The table lists the density and density of states near the Fermi level of 15 crystals that contain tantalum, calculated with PBE in CP2K. Mean atomic masses come from the chemical formulas, not from the calculations. Volumes calculated with PBE tend to be slightly larger than measured ones, which makes the densities slightly too low. These results say nothing about whether each crystal can be made, and some are known only on paper.

| crystal | structure | density (g/cm³) | DOS within 0.2 eV of the Fermi level (states/eV per atom) | mean atomic mass (u) |
|---|---|---|---|---|
| Ca2TiTaO6 | P4/mmm | 5.43 | 0.22 | 40.50 |
| ZrTiTa2Si4 | Pmm2 | 7.90 | 0.52 | 76.67 |
| TiTaMo2 | Pmmm | 10.61 | 1.16 | 105.18 |
| TiTaGe2 | P4/mmm | 9.38 | 0.74 | 93.52 |
| TaVH | Cm | 11.30 | 0.64 | 77.63 |
| Ta3C2 | P6_3/mmc | 14.15 | 0.59 | 113.37 |
| Ta2AlCu | P4/mmm | 11.77 | 0.75 | 113.11 |
| TaAg | Cmmm | 13.46 | 0.71 | 144.41 |
| TaAl | P4/mmm | 10.31 | 0.37 | 103.97 |
| ZrTaC2 | R-3m | 10.22 | 0.28 | 74.05 |
| TaNi2 | I4/mmm | 12.48 | 0.44 | 99.45 |
| Ti2TaNi3Ge3 | Amm2 | 8.69 | 0.57 | 74.52 |
| TaNbMoC2 | R3m | 10.45 | 0.53 | 78.77 |
| TaAlB4 | Pmmm | 7.89 | 0.20 | 41.86 |
| TiTa2VC4 | P2/m | 10.16 | 0.41 | 63.59 |

As the mean atomic mass rises, the density of states near the Fermi level mostly rises too, though not in every case. Despite a mean atomic mass of 103.97 u, higher than the 74.52 u of Ti2TaNi3Ge3, TaAl has a density of states near the Fermi level of 0.37 states/eV per atom, which is lower than the 0.57 states/eV per atom of Ti2TaNi3Ge3. Here too the tendency fails, for Ta3C2 and TiTaGe2. Ta3C2 has the higher mean atomic mass (113.37 u against 93.52 u), and still its density of states near the Fermi level is lower (0.59 states/eV per atom against 0.74 states/eV per atom for TiTaGe2).